The following table gathers the density of states near the Fermi level and lattice parameter a of 9 crystals of space group P-62m. All values come from calculations with PBEsol, carried out in CP2K.

\begin{tabular}{lrr}
\hline
crystal & DOS within 0.2 eV of the Fermi level (states/eV per atom) & a (Å) \\
\hline
TaN & 0.1 & 5.1658 \\
ZrRuSi & 0.4 & 6.6730 \\
Zr3Al3Cu2Pt & 0.5 & 6.5904 \\
Zr3Al3NiCu2 & 0.5 & 6.5240 \\
NbCrSi & 0.5 & 6.5874 \\
LaRhSn & 0.7 & 7.5364 \\
Sc6GaTe2 & 1.2 & 7.6278 \\
Sc6CoTe2 & 1.2 & 7.6684 \\
Sc6NiTe2 & 1.3 & 7.7006 \\
\hline
\end{tabular}

In the table, Sc6NiTe2 has the highest density of states near the Fermi level and TaN the lowest, with values of 1.3 states/eV per atom and 0.1 states/eV per atom respectively. In most cases, a crystal with a higher density of states near the Fermi level also has a larger lattice parameter a, though this should be read as a tendency rather than a strict rule. Zr3Al3NiCu2 is one case that doesn't fit. Its density of states near the Fermi level of 0.5 states/eV per atom is higher than the 0.4 states/eV per atom of ZrRuSi. Its lattice parameter a of 6.5240 Å is smaller than the 6.6730 Å of ZrRuSi. Among the crystals, 3 contain tellurium. Their density of states near the Fermi level averages 1.2 states/eV per atom, and that of the others averages 0.5 states/eV per atom.